We calculated the electron affinity, minimum direct gap and ionisation energy of 8 films that contain nitrogen with SCAN in VASP 6.6.1 and list the results below. Structural relaxation preceded these calculations and used r2SCAN.

```
crystal,crystal structure,film,electron affinity (eV),minimum direct gap (eV),ionisation energy (eV)
YScN2(100),P4/nmm,10.1 Å,2.225,1.01,3.1
YN(001),rock salt,17.2 Å,2.790,0.58,3.4
Sc2InN3(10-10),P-3m1,8.4 Å,3.363,0.46,3.8
Al3InN4(010),Cm,8.0 Å,3.668,1.92,5.6
AlGa2B3N6(010),Cm,4.3 Å,4.102,1.04,5.1
InN(10-10),wurtzite,12.3 Å,4.962,0.31,5.3
Ge2SnN4(010),P2_1/m,6.4 Å,5.374,0.86,6.2
Ge2SiN4(010),P2_1/m,4.5 Å,5.503,0.76,6.2
```

Al3InN4(010) has the largest minimum direct gap in the table, at 1.92 eV, and InN(10-10) the smallest, at 0.31 eV. The minimum direct gap and the ionisation energy show no clear relation in this table.